### Longitudinal speed of sound, Poisson's ratio and bulk modulus of crystals of space group C2/m

Here we compare 8 crystals of space group C2/m. For each, the table gives the longitudinal speed of sound, Poisson's ratio and bulk modulus. These were calculated with MACE-MPA-0, using MACE 0.3.16.

\begin{tabular}{lrrr}
\hline
crystal & longitudinal speed of sound (km/s) & Poisson's ratio & bulk modulus (GPa) \\
\hline
InNi2 & 4.0 & 0.37 & 107.9 \\
LaNbSn2O6 & 4.7 & 0.30 & 80.4 \\
Ta2Mo3 & 5.7 & 0.35 & 290.2 \\
CoNi2Pt & 5.3 & 0.30 & 217.0 \\
HgPd2Pt & 3.7 & 0.38 & 152.9 \\
Li4MgPbO4 & 5.2 & 0.28 & 72.0 \\
MnCoNi6 & 6.0 & 0.29 & 188.7 \\
Pt6Si3Ge & 4.4 & 0.36 & 194.8 \\
\hline
\end{tabular}

Look at the longitudinal speed of sound and the Poisson's ratio side by side. Where the longitudinal speed of sound is higher, the Poisson's ratio is mostly lower. An exception appears with Ta2Mo3 and Li4MgPbO4. Of the two, Ta2Mo3 has the higher longitudinal speed of sound: 5.7 km/s versus 5.2 km/s. Its Poisson's ratio, however, is higher: 0.35 versus 0.28. The range of the Poisson's ratio runs from 0.28 for Li4MgPbO4 to 0.38 for HgPd2Pt.